**Mean nearest-neighbour distance, shear modulus, density and transverse speed of sound for a set of crystals of four elements**

The following table collects the calculated mean nearest-neighbour distance, shear modulus, density and transverse speed of sound of 12 crystals of four elements. The calculations were carried out in UPET at the PET-MAD-S 1.6 level.

| crystal | structure | mean nearest-neighbour distance (Å) | shear modulus (GPa) | density (g/cm³) | transverse speed of sound (km/s) |
|---|---|---|---|---|---|
| CsPbICl2 | Pmmm | 3.1361 | 4.9 | 4.3 | 1.07 |
| Cd2PbTe2Se | Cm | 2.7761 | 11.8 | 6.3 | 1.37 |
| Cd6Te2Se3S | C2/m | 2.7920 | 26.2 | 6.8 | 1.96 |
| BaNa4S2Cl2 | P4/mmm | 2.7837 | 9.0 | 2.3 | 2.00 |
| Al4Ga4Sb7As | R3m | 2.6078 | 28.7 | 4.8 | 2.44 |
| NaLi3Ga4S8 | P-4 | 2.3415 | 19.1 | 2.9 | 2.58 |
| AlGaIn3P5 | Cm | 2.4315 | 36.9 | 4.2 | 2.96 |
| Al2Ga4As3N3 | P3m1 | 2.0916 | 54.6 | 5.1 | 3.27 |
| Zr2TaSiC4 | P3m1 | 2.0396 | 74.3 | 6.4 | 3.41 |
| TiTaSi2Ge2 | C2 | 2.5749 | 109.1 | 8.0 | 3.70 |
| Hf3Nb5C5N3 | Amm2 | 2.2220 | 149.6 | 9.9 | 3.88 |
| YSc2InN4 | Pmm2 | 2.2754 | 124.1 | 5.8 | 4.62 |

- A higher shear modulus goes, as a rule, with a higher transverse speed of sound.
- Of Cd2PbTe2Se and BaNa4S2Cl2, it is Cd2PbTe2Se that has the higher shear modulus (11.8 GPa, against 9.0 GPa for BaNa4S2Cl2). Its transverse speed of sound, however, is lower: 1.37 km/s against 2.00 km/s.
- With respect to the transverse speed of sound, the extremes are YSc2InN4 at 4.62 km/s and CsPbICl2 at 1.07 km/s.
- A mean transverse speed of sound of 3.92 km/s is found for the 3 crystals that contain nitrogen, and one of 2.39 km/s for the rest.